### Computed volume per atom, formation energy and density for a set of crystals of space group Cm

This entry collects the volume per atom, formation energy and density of 15 crystals of space group Cm. The values are results of PBEsol calculations performed with Quantum ESPRESSO 7.5. It should be understood that the mean atomic mass follows from the formula and is not a calculated result.

\begin{tabular}{lrrrr}
\hline
crystal & volume per atom (Å³) & mean atomic mass (u) & formation energy (eV/atom) & density (g/cm³) \\
\hline
Al6As2PN3 & 15.236 & 32.06 & -0.7073 & 3.5 \\
Si3GeC4 & 10.711 & 25.62 & -0.1068 & 4.0 \\
AlGaB2N4 & 8.273 & 21.79 & -0.8693 & 4.4 \\
Ga2In4As3P3 & 24.846 & 76.37 & -0.2277 & 5.1 \\
Mg2ZnCd2O5 & 13.416 & 41.88 & -1.7448 & 5.2 \\
Ge2Sn2SeS3 & 22.056 & 69.73 & -0.3558 & 5.2 \\
Ti2CN & 9.588 & 30.44 & -1.4715 & 5.3 \\
In4SbAsP2 & 28.143 & 89.74 & -0.1471 & 5.3 \\
Ba4Y2ScInSe10 & 28.465 & 93.15 & -1.7861 & 5.4 \\
Al2Ga3InN6 & 11.699 & 38.50 & -0.7691 & 5.5 \\
Ga3Sb3As4P2 & 23.438 & 78.01 & -0.0604 & 5.5 \\
ZrTiN2O & 10.816 & 36.62 & -2.1009 & 5.6 \\
Sc2Al3In2N7 & 10.435 & 35.61 & -1.0060 & 5.7 \\
TaVO5 & 12.878 & 44.56 & -2.5893 & 5.7 \\
Ti5Mo2C3N4 & 9.648 & 37.38 & -1.2171 & 6.4 \\
\hline
\end{tabular}

The largest volume per atom in the table belongs to Ba4Y2ScInSe10 (28.465 Å³). The smallest is that of AlGaB2N4 (8.273 Å³). Taken as a whole, the table shows a larger volume per atom for crystals whose mean atomic mass is higher. An exception is found in Al2Ga3InN6 and Al6As2PN3. The mean atomic mass of Al2Ga3InN6 is higher (38.50 u against 32.06 u), but its volume per atom, at 11.699 Å³, is smaller than that of Al6As2PN3, at 15.236 Å³.